In what follows, 10 crystals that contain osmium are compared by their mean nearest-neighbour distance, formation energy and minimum optical phonon frequency, all calculated with MACE-MPA-0 in MACE.

| crystal | structure | mean nearest-neighbour distance (Å) | formation energy (eV/atom) | min. optical phonon at Γ (cm⁻¹) |
|---|---|---|---|---|
| SrZnOsO4 | I4mm | 2.019 | -1.50 | -206.15 |
| CaOsS3 | cubic perovskite | 2.549 | -0.40 | -204.75 |
| CaOsS3 | Pnma | 2.455 | -0.75 | -48.09 |
| Li2TaOsS6 | R3 | 2.326 | -0.60 | 51.90 |
| CoNiOsSi6 | Imm2 | 2.345 | -0.36 | 76.44 |
| Zr2CuOs | P4/mmm | 2.838 | -0.33 | 91.96 |
| Li2TaOsO6 | R3 | 1.982 | -2.13 | 144.64 |
| VAlOs2 | Heusler | 2.606 | -0.47 | 158.85 |
| TaAlOs2 | Heusler | 2.687 | -0.57 | 162.51 |
| NbAlOs2 | Heusler | 2.692 | -0.45 | 186.30 |

The formation energy ranges from -2.13 eV/atom for Li2TaOsO6 to -0.33 eV/atom for Zr2CuOs. A larger mean nearest-neighbour distance is, for the most part, accompanied by a higher formation energy. For TaAlOs2, the mean nearest-neighbour distance of 2.687 Å exceeds the 2.345 Å of CoNiOsSi6, yet its formation energy is lower, -0.57 eV/atom against -0.36 eV/atom, contrary to the trend. Going down the group in the series VAlOs2 -0.47 eV/atom, NbAlOs2 -0.45 eV/atom, TaAlOs2 -0.57 eV/atom, the formation energy rises at some steps and falls at others. By convention, an imaginary phonon frequency is reported here as a negative number. Any such entry in the table means that the structure, as given, is not stable.